The table below lists the band gaps of 14 crystals of space group P-4m2 that contain tellurium, calculated with PBE in FLEUR. Geometries come from an earlier relaxation with PBEsol. From the formula alone follows the mean atomic mass, so this column is not a calculated result.

```
crystal     mean atomic mass (u)  band gap (eV)
Zn4Te3Se                   90.41          1.162
MgMnTe2                    83.61          0.658
Be4Te3Se                   62.23          1.864
NaZnCuTe2                  81.42          0.505
Hf2SiGeTe2                118.82          0.000
MgCdTe2                    97.98          1.530
HgCdTe2                   142.05          0.000
Pb2TeS                    143.51          0.000
Hg4Te3Se                  158.02          0.000
MgCoTe2                    84.61          0.000
Zn4TeS3                    60.66          1.169
Cd4Te3Se                  113.93          0.626
NaCuHgTe2                 108.47          0.000
Mg4Te3Se                   69.87          2.229
```

The band gap falls steadily along Zn4Te3Se 1.162 eV, Cd4Te3Se 0.626 eV, Hg4Te3Se 0.000 eV, where a single element is replaced by the next one down its group. Across the table, mean atomic mass and band gap tend to move in opposite directions: where the mean atomic mass is higher, the band gap is mostly smaller. Compared with NaZnCuTe2, MgCdTe2 has the higher mean atomic mass (97.98 u against 81.42 u), but its band gap, 1.530 eV, is larger than the 0.505 eV of NaZnCuTe2. Averaged over the 3 crystals that contain mercury, the band gap is 0.000 eV, compared with 0.886 eV for the rest.